Results for Debye temperature and volume per atom of crystals of four elements

The table below lists the Debye temperature and volume per atom of 19 crystals of four elements. All values were calculated with PET-OMAD-S using UPET 0.3.1.

```
crystal	structure	elastic Debye temperature (K)	volume per atom (Å³)
ZrHf2TiN4	Cmmm	553.5	10.98
Li3PSe2S2	P-42m	238.0	20.73
Li4Zn3CdAs4	P-43m	350.7	17.74
Ga3InAsN3	P3m1	377.1	14.88
Ca2WSeO8	I-4	381.9	12.55
Cd4P6ICl	C2	255.5	22.71
Pd3PtSiGe3	Imm2	257.8	15.13
TiMoSi2Ge2	C2	537.2	14.30
Cd4TeSe2S	P3m1	180.1	28.70
Sc3Ga2InN6	C2/m	602.2	10.83
Cd2Sn2AsP3	Cm	260.2	25.83
V2ZnCdO7	C2	326.4	12.91
Zr2Si2SeS	P4mm	468.5	17.27
Al5InSb5As	Cm	261.9	28.79
Al3In2SbAs4	Cm	277.6	26.06
Ga5As2P2N	R3m	351.8	19.26
ZrHf2MoN4	P3m1	505.6	11.37
Na2MgSnSe4	C2/m	263.3	23.16
In4Sb2AsP	Cm	211.5	30.43
```

- In general, a larger volume per atom is accompanied by a lower Debye temperature, although the relation is not strict.
- An exception is provided by Zr2Si2SeS and V2ZnCdO7. The volume per atom is larger for Zr2Si2SeS, at 17.27 Å³ compared with 12.91 Å³, yet the Debye temperature of Zr2Si2SeS is higher, at 468.5 K compared with 326.4 K.
- Among the crystals listed, Sc3Ga2InN6 has the highest Debye temperature, at 602.2 K, whereas the lowest Debye temperature, 180.1 K, belongs to Cd4TeSe2S.
- Averaged over the 3 crystals that contain zirconium, the Debye temperature amounts to 509.2 K. For the rest of the table the corresponding mean is 320.8 K.

Not all of the crystals considered here are necessarily accessible in practice. Calculations of this kind do not decide that question, and some of the crystals exist only on paper.